We calculated the band gap, effective hole mass and effective electron mass of 14 crystals of four elements with SCAN, using VASP 6.6.1, and collect the values below. Structures used here come from earlier relaxations with LDA. The mean atomic mass listed here is derived from the formula rather than calculated. These results say nothing about whether every crystal here can be made. Some of them exist only on paper.

```
crystal,structure,band gap (eV),mean atomic mass (u),hole mass (mₑ),electron mass (mₑ)
Cd3HgTe2Se2,Pmm2,0.35,118.9,0.11,0.04
ScGaIn4N6,P3m1,0.69,54.8,0.36,0.13
AlGa2InS6,R3,1.59,47.4,0.62,0.17
AlGaSbAs,P3m1,0.67,73.3,0.15,0.18
RbPbI2Br,Pmmm,2.22,125.3,0.35,0.24
La2AlGaSe6,C2/m,0.60,84.8,0.40,0.34
Cs2InBiF6,Fm-3m,1.76,70.4,0.28,0.38
Zr2GeSnO8,Immm,2.49,41.8,1.67,0.40
Cs2TlBiF6,Fm-3m,2.82,79.3,0.34,0.43
Hf2AgIrSn2,R3m,0.95,149.1,0.46,0.45
La2AlGaS6,C2/m,1.06,56.7,0.54,0.46
Hf2GeSnO8,Pm,3.40,56.4,2.72,0.47
Cs2AgBiF6,Fm-3m,2.88,69.7,0.76,0.76
Cs2RbBiF6,Fm-3m,5.16,67.4,1.32,0.96
```

The effective electron mass and the effective hole mass tend to move together. Where the effective electron mass is larger, the effective hole mass is mostly larger too. Compare Cs2TlBiF6 and AlGa2InS6: the effective electron mass is 0.43 mₑ for Cs2TlBiF6 and 0.17 mₑ for AlGa2InS6, while the effective hole mass is 0.34 mₑ and 0.62 mₑ. Against the tendency, the effective hole mass of Cs2TlBiF6 is smaller. A further exception is Cs2InBiF6: its effective electron mass of 0.38 mₑ is larger than the 0.13 mₑ of ScGaIn4N6, yet its effective hole mass (0.28 mₑ) is smaller than that of ScGaIn4N6 (0.36 mₑ). No crystal in the table exceeds the effective hole mass of Hf2GeSnO8, and none falls below that of Cd3HgTe2Se2.